**Calculated minimum direct gap, electron affinity and ionisation energy for single layers**

For 11 single layers, minimum direct gap, electron affinity and ionisation energy were computed at the MS2 level with GPAW, as listed below. Structures were relaxed beforehand with PBEsol.

| crystal | minimum direct gap (eV) | electron affinity (eV) | ionisation energy (eV) |
|---|---|---|---|
| ZrPtSe4 | 0.710 | 4.8 | 5.16 |
| CdSe | 1.938 | 4.5 | 5.17 |
| MgHgCl4 | 3.332 | 4.5 | 7.79 |
| PbBi2Te4 | 1.234 | 4.4 | 5.44 |
| SnBi2Te4 | 0.898 | 4.4 | 5.13 |
| GeBi2Te4 | 1.215 | 4.2 | 5.23 |
| P | 1.267 | 4.0 | 5.24 |
| MoSe2 | 1.570 | 3.9 | 5.46 |
| WS2 | 2.001 | 3.8 | 5.84 |
| SnSe | 0.821 | 3.4 | 4.20 |
| SnO | 3.413 | 2.6 | 5.76 |

The minimum direct gap is largest for SnO at 3.413 eV and smallest for ZrPtSe4 at 0.710 eV. A higher ionisation energy tends to go with a larger minimum direct gap in this set.

Counterexample: PbBi2Te4, ionisation energy 5.44 eV, minimum direct gap 1.234 eV, against CdSe, ionisation energy 5.17 eV, minimum direct gap 1.938 eV. The ionisation energy is higher for PbBi2Te4, the minimum direct gap smaller. A pair close in ionisation energy is ZrPtSe4 and CdSe (5.16 eV, 5.17 eV). Their minimum direct gaps are 0.710 eV and 1.938 eV.